Table of median optical transition energy and mean nearest-neighbour distance for crystals of space group Cc

Listed are 6 crystals of space group Cc with their median optical transition energy and mean nearest-neighbour distance, all calculated with PBEsol as implemented in GPAW.

```
crystal    median optical transition energy (eV)  mean nearest-neighbour distance (Å)
Ga2TeSeS                                   4.712                                 2.41
AlGaTeSeS                                  4.978                                 2.38
Cu2SiSe3                                   3.066                                 2.32
GaInS3                                     5.417                                 2.30
Ga2S3                                      5.720                                 2.27
Cu2GeS3                                    2.268                                 2.25
```

Ga2S3 has the highest median optical transition energy in the table (5.720 eV), and Cu2GeS3 has the lowest median optical transition energy (2.268 eV). Knowing the median optical transition energy of a crystal here says little about its mean nearest-neighbour distance.